## Minimum optical phonon frequency and electronic permittivity across crystals that contain lanthanum

Each row holds one of 6 crystals that contain lanthanum, with its minimum optical phonon frequency and electronic permittivity as calculated by PBEsol in the unnamed code.

| crystal | structure | min. optical phonon at Γ (cm⁻¹) | electronic relative permittivity |
|---|---|---|---|
| La3NbO7 | Cmcm | -47.5 | 5.155 |
| LaAlO3 | R-3c | 28.0 | 4.781 |
| La2Se3 | P-3m1 | 68.0 | 8.502 |
| La2S3 | P-3m1 | 80.0 | 7.326 |
| La2ScAlO6 | C2/m | 83.9 | 4.993 |
| La2O3 | P-3m1 | 103.6 | 4.887 |

The minimum optical phonon frequency and the electronic permittivity show no clear relation in this table. The minimum optical phonon frequency ranges from -47.5 cm⁻¹ for La3NbO7 to 103.6 cm⁻¹ for La2O3. The minimum optical phonon frequency falls steadily as one element moves down its group: La2O3 103.6 cm⁻¹, La2S3 80.0 cm⁻¹, La2Se3 68.0 cm⁻¹.

The phonon table lists imaginary frequencies as negative numbers. Any such entry means the structure is unstable in the form given.